## Density of states near the Fermi level and Fermi velocity of elemental crystals

For 13 elemental crystals, we calculated density of states near the Fermi level and Fermi velocity with WC in FLEUR MaX-R8.1. The results are in the table. All crystal structures had been relaxed with PBE before these calculations.

\begin{tabular}{lrr}
\hline
crystal & DOS within 0.2 eV of the Fermi level (states/eV per atom) & mean Fermi velocity (×10⁵ m/s) \\
\hline
Y (hcp) & 1.99 & 2.56 \\
Ti (hcp) & 1.10 & 2.69 \\
Cs (hcp) & 1.24 & 5.32 \\
Rb (hcp) & 0.91 & 6.86 \\
W (bcc) & 0.46 & 7.99 \\
K (bcc) & 0.76 & 8.16 \\
Li (bcc) & 0.48 & 8.42 \\
In (Pm-3m) & 0.56 & 13.08 \\
Au (fcc) & 0.30 & 13.09 \\
Sn (Pm-3m) & 0.60 & 13.26 \\
Ge (Pm-3m) & 0.48 & 14.12 \\
Al (fcc) & 0.40 & 15.09 \\
Te (Pm-3m) & 0.58 & 15.65 \\
\hline
\end{tabular}

Y has the highest density of states near the Fermi level, at 1.99 states/eV per atom. Au has the lowest density of states near the Fermi level, at 0.30 states/eV per atom. Where the Fermi velocity is higher, the density of states near the Fermi level is usually lower. The trend fails for Sn and W. Sn has the higher Fermi velocity of the two, 13.26 ×10⁵ m/s against 7.99 ×10⁵ m/s. Still, its density of states near the Fermi level is higher, at 0.60 states/eV per atom against 0.46 states/eV per atom.